Listed below are 10 crystals with the Heusler structure that contain cobalt together with their lattice parameter a and density. These values were obtained from calculations with PET-OMat-S performed in UPET. The mean atomic mass given in the table was not a result of the calculations but followed directly from the chemical formula.

| crystal | mean atomic mass (u) | a (Å) | density (g/cm³) |
|---|---|---|---|
| Ta2CoW | 151 | 6.329 | 15.841 |
| HfCo2Sn | 104 | 6.247 | 11.306 |
| TiCo2Bi | 94 | 6.226 | 10.315 |
| FeCoPd2 | 82 | 6.038 | 9.885 |
| Fe2CoRh | 68 | 5.870 | 8.980 |
| Co2RuSi | 62 | 5.759 | 8.590 |
| VCo2Ge | 60 | 5.771 | 8.345 |
| Mn2FeCo | 56 | 5.646 | 8.292 |
| Co2NiSi | 51 | 5.549 | 7.956 |
| VAlCo2 | 49 | 5.753 | 6.832 |

The density and the lattice parameter a tended to rise together: where the density was higher, the lattice parameter a was usually larger as well. A comparison of Co2RuSi and VCo2Ge gave a contrary result: Co2RuSi had a higher density (8.590 g/cm³, against 8.345 g/cm³ for VCo2Ge), but its lattice parameter a was smaller (5.759 Å, against 5.771 Å). The lattice parameter a ranged from 5.549 Å for Co2NiSi to 6.329 Å for Ta2CoW.